Using PBEsol in GPAW, I worked out the density of states near the Fermi level and defect formation energy for 15 point defects in crystals that contain tellurium, and these calculated values make up the table below.

```
crystal     crystal structure                                                defect  DOS within 0.4 eV of the Fermi level (states/eV per atom)  defect formation energy (eV)
Nb5Te4                   I4/m                      H interstitial, cell of 28 atoms                                                       0.61                          −0.2
SnTe2                   Fd-3m                          Te vacancy, cell of 23 atoms                                                       0.57                           0.4
Te                      Pm-3m                      O interstitial, cell of 33 atoms                                                       0.56                          −0.4
Y2TeSe                   R-3m                          Se vacancy, cell of 27 atoms                                                       0.53                           4.3
ZrTiPTe2                    –                   Ti vacancy, sheet, cell of 34 atoms                                                       0.53                           4.1
NbTe2                    C2/m            Nb vacancy (site 1 of 2), cell of 26 atoms                                                       0.52                           3.2
GeSb2Te4                 R-3m                   Te-on-Sb antisite, cell of 28 atoms                                                       0.47                           0.0
TiBeTeC                   R3m                          Be vacancy, cell of 27 atoms                                                       0.46                           0.0
PdPtTe4                  P2/m  Te vacancy (next to 2 Pd and 1 Pt), cell of 23 atoms                                                       0.46                           1.7
GaIn3Te4                 Pmmm                     Te interstitial, cell of 33 atoms                                                       0.41                           1.9
PdPtTe2Se2                 Pm                   Se-on-Pd antisite, cell of 24 atoms                                                       0.38                           1.2
TlCu2Te2               I4/mmm                          Tl vacancy, cell of 24 atoms                                                       0.38                           0.5
Sn4Te3S5                   Cm             S vacancy (site 2 of 4), cell of 23 atoms                                                       0.28                           1.3
AgSbTe2                  R-3m                     Ag interstitial, cell of 29 atoms                                                       0.28                           1.1
Mg5TeS4                  R-3m                     Cu interstitial, cell of 31 atoms                                                       0.10                           1.8
```

Looking at the density of states near the Fermi level, the two ends of the range are the H interstitial in Nb5Te4 at 0.61 states/eV per atom and the Cu interstitial in Mg5TeS4 at 0.10 states/eV per atom. For these crystals, the defect formation energy and the density of states near the Fermi level seem to vary independently of each other. The defects are neutral, and their energies are given for atoms exchanged with the pure elements.